The table below collects the calculated volume per atom and density of 15 crystals that contain tantalum, obtained with SevenNet-0 in SevenNet. The mean atomic mass is given by the chemical formula alone and was not calculated.

<table>
<tr><th>crystal</th><th>structure</th><th>volume per atom (Å³)</th><th>mean atomic mass (u)</th><th>density (g/cm³)</th></tr>
<tr><td>HfTa2V4N7</td><td>C2/m</td><td>10.018</td><td>60.2</td><td>10.0</td></tr>
<tr><td>Ta5B6</td><td>Cmmm</td><td>10.806</td><td>88.1</td><td>13.5</td></tr>
<tr><td>HfTaC2</td><td>R-3m</td><td>11.835</td><td>95.9</td><td>13.5</td></tr>
<tr><td>Ti6TaVC4</td><td>Cm</td><td>13.144</td><td>47.3</td><td>6.0</td></tr>
<tr><td>CsLiTa2O6</td><td>P4/mmm</td><td>13.326</td><td>59.8</td><td>7.4</td></tr>
<tr><td>TaNbN2</td><td>P3m1</td><td>13.333</td><td>75.5</td><td>9.4</td></tr>
<tr><td>TaCo3Rh3W</td><td>P-4m2</td><td>13.455</td><td>106.3</td><td>13.1</td></tr>
<tr><td>LaTaO4</td><td>P2/c</td><td>14.092</td><td>64.0</td><td>7.5</td></tr>
<tr><td>TaW2Si6</td><td>Fmmm</td><td>14.098</td><td>79.7</td><td>9.4</td></tr>
<tr><td>TaW3Si7Ge</td><td>Imm2</td><td>14.211</td><td>83.5</td><td>9.8</td></tr>
<tr><td>TaNbSiC</td><td>R3m</td><td>14.239</td><td>78.5</td><td>9.2</td></tr>
<tr><td>ZrTaSi4</td><td>C2/m</td><td>15.869</td><td>64.1</td><td>6.7</td></tr>
<tr><td>Ba2TaBiO6</td><td>C2/m</td><td>16.242</td><td>76.1</td><td>7.8</td></tr>
<tr><td>Ta2VW3</td><td>Cmmm</td><td>16.384</td><td>160.7</td><td>16.3</td></tr>
<tr><td>CsLiTa2O6</td><td>Pmm2</td><td>19.209</td><td>59.8</td><td>5.2</td></tr>
</table>

- In general, a higher mean atomic mass goes together with a higher density, though not in every case.
- Against this tendency, TaNbSiC has a higher mean atomic mass than HfTa2V4N7 (78.5 u against 60.2 u) but a lower density (9.2 g/cm³ against 10.0 g/cm³).
- TaNbSiC is the less dense of the two despite its heavier atoms, because they take up more room (a volume per atom of 14.239 Å³ against 10.018 Å³ for HfTa2V4N7).